Calculated formation energy, density and density of states near the Fermi level are given for 15 crystals of three elements. The calculations used r2SCAN and were run in the unnamed code. Mean atomic masses in the table are derived from the formulae, not from the calculations.

| crystal | structure | mean atomic mass (u) | formation energy (eV/atom) | density (g/cm³) | DOS within 0.2 eV of the Fermi level (states/eV per atom) |
|---|---|---|---|---|---|
| In3Cu3Sn2 | P4mm | 96.56 | 0.167 | 8.0 | 0.4 |
| Ru2Mo3N5 | P-6m2 | 56.00 | 0.007 | 9.1 | 0.6 |
| WMoC2 | Imm2 | 75.95 | -0.225 | 12.2 | 0.2 |
| LiCdBi | P4/nmm | 109.44 | -0.264 | 7.7 | 0.3 |
| TaW2Si6 | C2/m | 79.68 | -0.334 | 9.6 | 0.2 |
| HfNbGe2 | P4/mmm | 104.16 | -0.399 | 9.2 | 0.6 |
| NbMoSi4 | C2/m | 50.20 | -0.441 | 6.0 | 0.3 |
| PdPtSi | I-4m2 | 109.86 | -0.719 | 11.9 | 0.4 |
| Lu2BiP | P4/nmm | 147.47 | -0.976 | 8.6 | 0.2 |
| Ti5C2N3 | P-6m2 | 30.54 | -1.070 | 5.0 | 0.7 |
| Zr2CN | Pmmn | 52.12 | -1.565 | 6.9 | 0.2 |
| Y3InO | Pm-3m | 79.51 | -1.595 | 6.1 | 0.6 |
| VSiO2 | R-3m | 27.76 | -1.818 | 4.8 | 0.6 |
| SrSbO3 | cubic perovskite | 51.48 | -2.092 | 5.9 | 0.1 |
| Ba2CuO3 | Immm | 64.37 | -2.182 | 6.3 | 0.1 |

The formation energy and the density broadly rise together: a higher formation energy usually comes with a higher density. In3Cu3Sn2 and PdPtSi do not follow this tendency. In3Cu3Sn2 has the higher formation energy (0.167 eV/atom against -0.719 eV/atom), but its density (8.0 g/cm³) is lower than that of PdPtSi (11.9 g/cm³). Splitting the table by whether the crystals contain oxygen gives mean formation energies of -1.922 eV/atom for those 4 crystals and -0.529 eV/atom for the others. In3Cu3Sn2 has the highest formation energy in this set (0.167 eV/atom). The lowest value is that of Ba2CuO3 (-2.182 eV/atom).